The table below lists the volume per atom, degree of spin polarisation near the Fermi level and Fermi velocity of 9 crystals of two elements, calculated with PBE in VASP 6.6.1. PBE usually gives volumes slightly larger than measured, and so densities slightly too low.

| crystal | structure | volume per atom (Å³) | degree of spin polarisation (%) | mean Fermi velocity (×10⁵ m/s) |
|---|---|---|---|---|
| CoW3 | Cu3Au type | 14.85 | 7.4 | 4.5 |
| CoH | rock salt | 6.33 | 56.9 | 3.5 |
| CoCu | NiAs type | 11.45 | 66.5 | 3.2 |
| FePd3 | Fm-3m | 14.88 | 46.7 | 3.0 |
| NiCu | C2/m | 11.36 | 39.9 | 2.4 |
| Ni2Pd | Immm | 12.50 | 81.9 | 2.3 |
| PrHg2 | P6/mmm | 25.76 | 78.5 | 1.6 |
| NdO | P6_3/mmc | 18.89 | 91.8 | 0.8 |
| Tb3Al | Cu3Au type | 26.62 | 72.3 | 0.8 |

At 26.62 Å³, the volume per atom of Tb3Al is the largest in the table, while CoH has the smallest, 6.33 Å³. Across the table, volume per atom and Fermi velocity tend to move in opposite directions: where the volume per atom is larger, the Fermi velocity is mostly lower. For CoW3 and NiCu, the tendency is reversed. Although CoW3 has the larger volume per atom (14.85 Å³ against 11.36 Å³), its Fermi velocity of 4.5 ×10⁵ m/s is higher than that of NiCu, 2.4 ×10⁵ m/s. An exception of the same kind is FePd3 compared with Ni2Pd. Here FePd3 has the larger volume per atom (14.88 Å³ against 12.50 Å³ for Ni2Pd), and its Fermi velocity is nevertheless higher (3.0 ×10⁵ m/s against 2.3 ×10⁵ m/s). Split by whether they contain cobalt, the crystals give mean values of volume per atom of 10.88 Å³ for the 3 that do and 18.34 Å³ for those that do not. CoW3 and FePd3 have nearly the same volume per atom (14.85 Å³ and 14.88 Å³) but clearly different values of Fermi velocity (4.5 ×10⁵ m/s and 3.0 ×10⁵ m/s).